### Calculated maximum gap near the Fermi level and defect formation energy for point defects in crystals that contain oxygen

This table lists the maximum gap near the Fermi level and defect formation energy of 9 point defects in crystals that contain oxygen, calculated with PBEsol in GPAW.

```
crystal    crystal structure                                                                        defect  max. gap near the Fermi level (eV)  defect formation energy (eV)
MgZnCdO3                  Cm  Mg-on-Zn antisite, +1% biaxial strain in the (11-20) plane, cell of 24 atoms                                1.11                        -2.781
ZnO                 wurtzite                                              H interstitial, cell of 37 atoms                                0.64                         0.965
MgZnO2                  P3m1                                           Zn-on-Mg antisite, cell of 36 atoms                                1.62                         2.374
TiSnPb2O6               Amm2                                     O vacancy (site 2 of 5), cell of 29 atoms                                2.02                         3.139
Zr2HfSiO8                I-4                             Si-on-Zr antisite (4-fold site), cell of 24 atoms                                4.02                         3.173
Y2HfSiO7                  Cm                                             Hf interstitial, cell of 34 atoms                                3.73                         4.245
Zr3HfO8                P-42m                                             Cu interstitial, cell of 25 atoms                                2.76                         5.430
HfSn3O8                 C2/m                                    Sn vacancy (site 1 of 2), cell of 35 atoms                                2.09                        12.752
YNbO4                   P2/c                                                   Y vacancy, cell of 23 atoms                                2.67                        14.791
```

Crystals with a larger maximum gap near the Fermi level tend to have a higher defect formation energy as well, although the relation is not strict. One case that departs from this is the Si-on-Zr antisite in Zr2HfSiO8, whose maximum gap near the Fermi level of 4.02 eV exceeds the 2.09 eV of the Sn vacancy in HfSn3O8, while its defect formation energy of 3.173 eV is lower than the 12.752 eV of the Sn vacancy in HfSn3O8. Another exception is found for the Hf interstitial in Y2HfSiO7 and the Y vacancy in YNbO4. Of the two, the Hf interstitial in Y2HfSiO7 has the larger maximum gap near the Fermi level, at 3.73 eV against 2.67 eV, while its defect formation energy (4.245 eV) is lower than that of the Y vacancy in YNbO4 (14.791 eV). Averaged over the 3 crystals that contain zinc, the maximum gap near the Fermi level is 1.12 eV, while the remaining crystals average 2.88 eV. Only neutral defects are included, and the energies assume that atoms are exchanged with the pure elements.